# Calculated density and shear modulus of crystals that contain bismuth

For 12 crystals that contain bismuth we calculated the density and shear modulus with LDA, using VASP. The results are collected in the table below.

| crystal | structure | density (g/cm³) | shear modulus (GPa) |
|---|---|---|---|
| GaBiO3 | R3c | 9.30 | 57.1 |
| K2SnBiAsS6 | P3 | 4.03 | 15.8 |
| InBi3N4 | Pm-3m | 10.79 | 72.8 |
| ScBi | rock salt | 8.29 | 35.6 |
| BiSb | R3m | 8.68 | 25.0 |
| LaScAlBiO6 | R3 | 7.30 | 85.0 |
| CaLiBi | half-Heusler | 4.84 | 14.4 |
| LiBiF4 | R-3m | 6.34 | 21.0 |
| Bi2SeO2 | I4/mmm | 9.86 | 38.5 |
| Al2BiAs | P3m1 | 5.27 | 27.2 |
| Cs2NaBiF6 | Fm-3m | 5.71 | 22.4 |
| BiSb | rock salt | 8.95 | 28.3 |

Values of the shear modulus range from 14.4 GPa for CaLiBi to 85.0 GPa for LaScAlBiO6. Broadly speaking, the density follows the shear modulus: where one is higher, the other is usually higher. This tendency is not without exceptions. LaScAlBiO6 has a higher shear modulus than Bi2SeO2 (85.0 GPa against 38.5 GPa), yet its density is lower (7.30 g/cm³ against 9.86 g/cm³). Whether all of these crystals can be prepared is not something the present calculations can decide, and several exist only on paper.